Using GPAW at the LDA level, we computed the densities of states near the Fermi level of 7 crystals of four elements. The table collects these results. The crystal structures had been relaxed with rVV10 before these calculations. Unlike the other values, the mean atomic mass needs no calculation beyond the formula.

```
crystal             DOS within 0.2 eV of the Fermi level (states/eV per atom)  mean atomic mass (u)
TiTaTe2Se2 (P-6m2)                                                       0.76                106.99
LiHgB2C2 (P-3m1)                                                         0.24                 42.20
CdGe2SnO5 (P3m1)                                                         0.09                 50.71
InPbAsI2 (P-6m2)                                                         0.13                130.15
TaCoTe2Se2 (P-6m2)                                                       0.85                108.84
ReMoTe2S2 (P3m1)                                                         0.53                100.25
HfSnTe2Se2 (P2/m)                                                        0.44                118.39
```

The density of states near the Fermi level ranges from 0.09 states/eV per atom for CdGe2SnO5 to 0.85 states/eV per atom for TaCoTe2Se2. In this table the density of states near the Fermi level and the mean atomic mass show no clear relation to each other.